Calculations with PBE, run in VASP, provide the density and volume per atom of the 9 crystals that contain bromine in the table below. The mean atomic mass in the table follows from the formula rather than from the calculations.

```
crystal,density (g/cm³),mean atomic mass (u),volume per atom (Å³)
RbBr (NiAs type),3.17,83,43.4
KBr (Pmma),2.99,60,33.1
KBr (R-3m),2.99,60,33.1
Dy3Br (P6/mmm),7.13,142,33.0
Dy3Br (Cu3Au type),8.09,142,29.1
LaBr3 (Cu3Au type),5.70,95,27.6
PtBr (wurtzite),9.30,137,24.6
Bi2BrClO4 (P4/mmm),6.95,75,17.9
TiBr (P4/mmm),6.02,64,17.6
```

As a rule, the density is higher where the mean atomic mass is higher. The tendency does not hold for RbBr and TiBr. Although RbBr has a higher mean atomic mass (83 u against 64 u), its density is lower than that of TiBr (3.17 g/cm³ against 6.02 g/cm³). RbBr has heavier atoms than TiBr, yet it has the lower density. The reason lies in the volume per atom, which is 43.4 Å³ for RbBr and 17.6 Å³ for TiBr.

Because PBE usually overestimates volumes slightly, the densities it gives are usually slightly too low.